The table below summarises the mean nearest-neighbour distance and basal-plane product of resistivity and mean free path of 11 elemental crystals. All values were obtained from r2SCAN calculations performed in the unnamed plane-wave code.

\begin{tabular}{lrrr}
\hline
crystal & structure & mean nearest-neighbour distance (Å) & basal-plane product of resistivity and mean free path (×10⁻¹⁶ Ω m²) \\
\hline
Sc & R-3m & 3.23 & 12.64 \\
Tc & hcp & 2.70 & 5.62 \\
Lu & R-3m & 3.39 & 14.24 \\
Cu & P6\_3/mmc & 2.53 & 6.61 \\
Sn & I4\_1/amd & 3.04 & 8.23 \\
Pt & R-3m & 2.75 & 3.81 \\
Au & P6\_3/mmc & 2.89 & 8.38 \\
Cd & P6\_3/mmc & 3.00 & 11.55 \\
Hf & P6/mmm & 2.94 & 16.57 \\
Pd & R-3m & 2.75 & 3.99 \\
Pt & hcp & 2.73 & 3.83 \\
\hline
\end{tabular}

Values of the mean nearest-neighbour distance range from 2.53 Å for Cu to 3.39 Å for Lu. On the whole, the data show a positive tendency, with a larger mean nearest-neighbour distance mostly found alongside a larger basal-plane product of resistivity and mean free path.

Comparing Cu with Pt (R-3m) illustrates a departure from the trend. With a basal-plane product of resistivity and mean free path of 6.61 ×10⁻¹⁶ Ω m² against 3.81 ×10⁻¹⁶ Ω m², Cu might be expected to follow the pattern, yet its mean nearest-neighbour distance of 2.53 Å is smaller than the 2.75 Å found for Pt (R-3m). Likewise, Hf exceeds Sc in basal-plane product of resistivity and mean free path, with a larger value of 16.57 ×10⁻¹⁶ Ω m² against 12.64 ×10⁻¹⁶ Ω m², whilst its mean nearest-neighbour distance of 2.94 Å is smaller than the 3.23 Å obtained for Sc.